**Computed maximum shift of a host atom, outward shift of the neighbours and gap between filled and empty levels of point defects in crystals that contain cadmium**

The table lists maximum shift of a host atom, outward shift of the neighbours and gap between filled and empty levels for 7 point defects in crystals that contain cadmium. All values were calculated with r2SCAN in VASP 6.6.1.

```
crystal    crystal structure                                                defect  max. shift of a host atom (Å)  mean outward shift of neighbours (Å)  gap between filled and empty levels (eV)
Al4CdP4Se                R3m      Al-on-P antisite (site 1 of 4), cell of 40 atoms                          0.221                                 0.166                                      0.00
CsCdCl3     cubic perovskite                          Cd vacancy, cell of 39 atoms                          0.158                                 0.158                                      0.00
RbCdF3      cubic perovskite                          Cd vacancy, cell of 39 atoms                          0.256                                 0.125                                      0.00
CdPbTeSe                 R3m                   Te-on-Cd antisite, cell of 28 atoms                          0.152                                 0.113                                      0.00
Sc2CdO4               spinel                   Sc-on-Cd antisite, cell of 28 atoms                          0.158                                -0.157                                      0.00
Cd4TeSeS2               Amm2                    S-on-Te antisite, cell of 32 atoms                          0.215                                -0.212                                      0.82
Cd2HgTe3               I-4m2  Te vacancy (next to 2 Cd and 2 Hg), cell of 29 atoms                          2.369                                -0.237                                      1.03
```

The Al-on-P antisite in Al4CdP4Se and the Te vacancy in Cd2HgTe3 mark the two ends of the range in outward shift of the neighbours, with 0.166 Å and -0.237 Å. On the whole, gap between filled and empty levels runs against outward shift of the neighbours: where the outward shift of the neighbours is larger, the gap between filled and empty levels tends to be smaller. The mean outward shift of the neighbours is -0.112 Å among the 3 crystals that contain tellurium and 0.073 Å among the others.